# Debye temperature and bulk modulus of crystals of 5 elements

This table lists the Debye temperature and bulk modulus of 17 crystals of 5 elements. The values were calculated with PET-MAD-S 1.6+D3(BJ) in UPET.

```
crystal          structure  elastic Debye temperature (K)  bulk modulus (GPa)
Zr2Zn4SiGeN8            P1                         513.43                 169
Ti2PdPtSiGe           Pmm2                         363.71                 155
Al3InSbAsP2           Pmm2                         342.02                  66
ZnCu2SiSeS3             Cm                         338.56                  82
AlGa3In2As3P3           P1                         333.34                  69
Al4Cu4Te3SeS4           P1                         304.83                  70
Ga6Cu2AsP3Te4         Fmm2                         296.47                  64
Ga3CuAsPTe2     I2_12_12_1                         286.89                  62
Al2In2SbAs2P            Pm                         285.94                  61
Ga2In2SbAsP2            Pm                         285.41                  63
AlIn3SbAsP2           Pmm2                         272.89                  61
Ga2In2Sb2AsP            P1                         258.26                  56
Ga6In6Sb9AsP2           P1                         237.98                  51
AlGaIn6Sb6P2          Imm2                         220.15                  50
Ga2CuAgTe3Se            Pc                         195.20                  51
CdCu4HgSn2Te8         Amm2                         168.73                  49
Cd2CuAg3Ge2Te8          C2                         164.25                  46
```

Of all crystals in the table, Zr2Zn4SiGeN8 has the highest bulk modulus, at 169 GPa. Cd2CuAg3Ge2Te8 has the lowest bulk modulus, at 46 GPa. When the bulk modulus is higher, the Debye temperature is usually higher too.

One exception can be seen when Al4Cu4Te3SeS4 is compared with Al3InSbAsP2. Al4Cu4Te3SeS4 has the higher bulk modulus, 70 GPa against 66 GPa. But its Debye temperature is lower, 304.83 K against 342.02 K. Of the crystals in the table, 3 contain silicon. Their mean bulk modulus is 135 GPa. The mean bulk modulus of all others is 58 GPa.